For 11 point defects in crystals that contain molybdenum, I calculated the defect formation energy and density of states near the Fermi level with PBEsol in the unnamed code. The results are in the table below.

```
crystal     crystal structure                                              defect  defect formation energy (eV)  DOS within 0.4 eV of the Fermi level (states/eV per atom)
ReMoTe2S2                Imm2                   Re interstitial, cell of 25 atoms                           3.4                                                      0.388
Al8Mo3                   C2/m          Al vacancy (site 1 of 4), cell of 32 atoms                           2.5                                                      0.368
WMoN2                    P3m1  N vacancy (next to 3 Mo and 1 W), cell of 35 atoms                           1.5                                                      0.666
Ta3WMo2                  Amm2   Ta-on-Mo antisite (8-fold site), cell of 24 atoms                           0.2                                                      0.715
AgMo3                    P2/m                 Mo-on-Ag antisite, cell of 24 atoms                           0.5                                                      0.727
Mg14GaMo                 Amm2                    H interstitial, cell of 33 atoms                          -0.5                                                      0.512
TaNb4Mo5               P4/mmm   Ta-on-Mo antisite (site 3 of 3), cell of 40 atoms                           0.2                                                      0.734
W6Mo                     C2/m  W vacancy (next to 1 Mo and 7 W), cell of 27 atoms                           3.5                                                      0.499
Ru6WMo                  P-6m2    W-on-Ru antisite (site 1 of 2), cell of 24 atoms                           0.4                                                      0.909
TaV4Mo                  F-43m                 Mo-on-Ta antisite, cell of 24 atoms                           0.5                                                      0.671
W2MoSi4Ge2                 Cm  Si-on-W antisite (next to 10 Si), cell of 27 atoms                           4.7                                                      0.311
```

Of the crystals in the table, the W-on-Ru antisite in Ru6WMo has the highest density of states near the Fermi level, at 0.909 states/eV per atom, and the Si-on-W antisite in W2MoSi4Ge2 has the lowest density of states near the Fermi level, at 0.311 states/eV per atom. Crystals with a higher defect formation energy tend, on the whole, to have a lower density of states near the Fermi level. An exception can be seen in the Mo-on-Ag antisite in AgMo3, whose defect formation energy (0.5 eV) is higher than that of the H interstitial in Mg14GaMo (-0.5 eV), while its density of states near the Fermi level (0.727 states/eV per atom) is higher than that of the H interstitial in Mg14GaMo (0.512 states/eV per atom). A further exception concerns the W vacancy in W6Mo and the Al vacancy in Al8Mo3: the W vacancy in W6Mo has the higher defect formation energy of the two (3.5 eV against 2.5 eV), yet its density of states near the Fermi level is higher than that of the Al vacancy in Al8Mo3 (0.499 states/eV per atom against 0.368 states/eV per atom). For clarity, the defects carry no charge, and the energies assume that atoms are exchanged with the pure elements.